Calculated shear modulus, density and Poisson's ratio of crystals that contain ruthenium

Calculations with LDA in SIESTA supplied the shear modulus, density and Poisson's ratio of the 6 crystals that contain ruthenium shown in the table.

```
crystal      structure  shear modulus (GPa)  density (g/cm³)  Poisson's ratio
RuO2              Pa-3               172.04            8.031            0.285
ZrRu         CsCl type                89.44            9.613            0.317
Al6Ni2Ru         P-3m1                49.43            4.643            0.325
ScRu         CsCl type                61.47            7.818            0.340
Al2Ru     antifluorite                42.47            5.372            0.359
IrRuO4          I4_1md                94.81            9.737            0.366
```

The density ranges from 4.643 g/cm³ for Al6Ni2Ru to 9.737 g/cm³ for IrRuO4. In most pairs of crystals, the one whose shear modulus is higher also has the higher density. One departure from the trend concerns RuO2 and ZrRu. The shear modulus is 172.04 GPa for RuO2 and 89.44 GPa for ZrRu, while the density is 8.031 g/cm³ and 9.613 g/cm³ respectively, so the density of RuO2 is lower.